For 8 carbon-doped crystals, the table gives the change in volume per atom, distance to the site's neighbours and maximum gap near the Fermi level as PBE calculations in the unnamed plane-wave code yield them.

```
crystal     crystal structure                                                             defect  change in volume (%)  mean distance to neighbours (Å)  max. gap near the Fermi level (eV)
Al5GaN6                    Cm                                          C-doped, cell of 36 atoms                   0.9                            1.970                                2.83
AlGa3In2N6               P3m1                                          C-doped, cell of 36 atoms                   0.7                            1.998                                0.49
Ga3As2P                 I-4m2                                          C-doped, cell of 30 atoms                  -4.2                            2.040                                0.73
Li3N                   P6/mmm  C-doped, +1% biaxial strain in the (0001) plane, cell of 32 atoms                   1.2                            2.130                                0.56
Sc2GaInN4                P3m1                                          C-doped, cell of 32 atoms                   0.7                            2.191                                0.96
Li4Zn4AsP3              P-43m                                          C-doped, cell of 48 atoms                  -3.1                            2.245                                1.18
YSc5In2N8                 R3m                                          C-doped, cell of 48 atoms                   0.5                            2.294                                0.60
Sc2InN3                  Immm                                          C-doped, cell of 30 atoms                   0.8                            2.295                                0.99
```

Knowing the maximum gap near the Fermi level of a crystal here tells little about its distance to the site's neighbours. At the top of the range in maximum gap near the Fermi level stands C-doped Al5GaN6 with 2.83 eV. At the bottom stands C-doped AlGa3In2N6 with 0.49 eV.